For 11 crystals of space group Pmm2, the table gives density and mean nearest-neighbour distance as calculated with PBE in GPAW. Mean atomic masses are taken from the formulas, not from the calculations.

```json
[
  {"crystal": "Fe3Pd5", "mean atomic mass (u)": 87, "density (g/cm³)": 10.14, "mean nearest-neighbour distance (Å)": 2.647},
  {"crystal": "Ag3Sb", "mean atomic mass (u)": 111, "density (g/cm³)": 9.19, "mean nearest-neighbour distance (Å)": 2.965},
  {"crystal": "AlAg6Sb", "mean atomic mass (u)": 99, "density (g/cm³)": 8.91, "mean nearest-neighbour distance (Å)": 2.898},
  {"crystal": "Lu2Ga3In3", "mean atomic mass (u)": 113, "density (g/cm³)": 8.67, "mean nearest-neighbour distance (Å)": 3.027},
  {"crystal": "Pb8Te3Se3S2", "mean atomic mass (u)": 146, "density (g/cm³)": 7.63, "mean nearest-neighbour distance (Å)": 2.969},
  {"crystal": "SrSn2PbO6", "mean atomic mass (u)": 63, "density (g/cm³)": 7.44, "mean nearest-neighbour distance (Å)": 2.171},
  {"crystal": "Ti3Al3Ru2", "mean atomic mass (u)": 53, "density (g/cm³)": 5.87, "mean nearest-neighbour distance (Å)": 2.627},
  {"crystal": "SnGeSiC", "mean atomic mass (u)": 58, "density (g/cm³)": 5.20, "mean nearest-neighbour distance (Å)": 2.135},
  {"crystal": "AlIn3As4", "mean atomic mass (u)": 84, "density (g/cm³)": 5.01, "mean nearest-neighbour distance (Å)": 2.578},
  {"crystal": "ZrSi4Ge4SnC2", "mean atomic mass (u)": 53, "density (g/cm³)": 4.54, "mean nearest-neighbour distance (Å)": 2.211},
  {"crystal": "ZrSi5Ge2C4", "mean atomic mass (u)": 35, "density (g/cm³)": 4.03, "mean nearest-neighbour distance (Å)": 2.061}
]
```

Of all entries, Lu2Ga3In3 has the largest mean nearest-neighbour distance (3.027 Å) and ZrSi5Ge2C4 the smallest (2.061 Å). Crystals with a higher mean atomic mass mostly have a larger mean nearest-neighbour distance as well. One exception is SrSn2PbO6. Its mean atomic mass is higher than that of Ti3Al3Ru2, 63 u against 53 u, but its mean nearest-neighbour distance is smaller, 2.171 Å against 2.627 Å. These results say nothing about whether every crystal listed can be made. Some of them exist only on paper.